### Crystals of space group P-6m2 that contain oxygen: elastic constant C33, mean nearest-neighbour distance and elastic constant C44

Calculations with MACE-MPA-0 in MACE were carried out for 7 crystals of space group P-6m2 that contain oxygen. The table gives the resulting elastic constant C33, mean nearest-neighbour distance and elastic constant C44. The mean atomic mass is derived from the formula alone and does not come from the calculations.

| crystal | C33 (GPa) | mean atomic mass (u) | mean nearest-neighbour distance (Å) | C44 (GPa) |
|---|---|---|---|---|
| Y2CuAgO4 | 251 | 51.65 | 2.045 | 14 |
| RbCa4AsO3 | 30 | 40.97 | 2.400 | 7 |
| MgIn2SiO6 | 146 | 37.80 | 1.929 | 73 |
| Sc2InCuO4 | 359 | 41.53 | 2.032 | 24 |
| CsCa4AsO3 | 36 | 46.24 | 2.424 | 11 |
| KCa4AsO3 | 43 | 35.81 | 2.389 | 13 |
| AlGaIn2O4 | 361 | 48.79 | 2.080 | 35 |

MgIn2SiO6 shows the highest elastic constant C44, 73 GPa, whereas RbCa4AsO3 shows the lowest, 7 GPa. There is a general tendency for the mean nearest-neighbour distance to be smaller in crystals whose elastic constant C44 is higher.

CsCa4AsO3 and RbCa4AsO3 run against this tendency. CsCa4AsO3 has the higher elastic constant C44 of the two (11 GPa against 7 GPa), yet its mean nearest-neighbour distance is larger (2.424 Å against 2.400 Å). For KCa4AsO3 13 GPa, RbCa4AsO3 7 GPa, CsCa4AsO3 11 GPa, which differ only by one element taken down its group, no uniform direction of change in the elastic constant C44 is found. Averaged over the 3 crystals that contain indium, the elastic constant C44 is 44 GPa. For the others the average is 11 GPa.